This log entry collects the band gap and effective electron mass of 6 crystals that contain scandium, calculated at the PBEsol level in GPAW 26.7.0. The mean atomic mass follows from the formula alone and is not an output of the runs.

| crystal | band gap (eV) | mean atomic mass (u) | electron mass (mₑ) |
|---|---|---|---|
| YScAl2O6 (P4/mmm) | 1.80 | 28.38 | 0.661 |
| Sc2Hg3Sb4 (P-43m) | 0.36 | 130.97 | 0.408 |
| ScAl3In2N6 (P3m1) | 0.75 | 36.63 | 0.217 |
| ScAl2N3 (Cmc2_1) | 2.84 | 23.49 | 0.849 |
| ScAlO3 (P3m1) | 3.55 | 23.99 | 0.446 |
| ScInN2 (Pmm2) | 1.35 | 46.95 | 0.309 |

On the whole, mean atomic mass and band gap move in opposite directions. Where the mean atomic mass is higher, the band gap is mostly smaller. Not every pair follows the tendency. The mean atomic mass of ScAlO3 is higher than that of ScAl2N3 (23.99 u versus 23.49 u), while its band gap of 3.55 eV is larger than the 2.84 eV of ScAl2N3. ScAlO3 has the largest band gap of the set, 3.55 eV, while the smallest band gap is that of Sc2Hg3Sb4, 0.36 eV.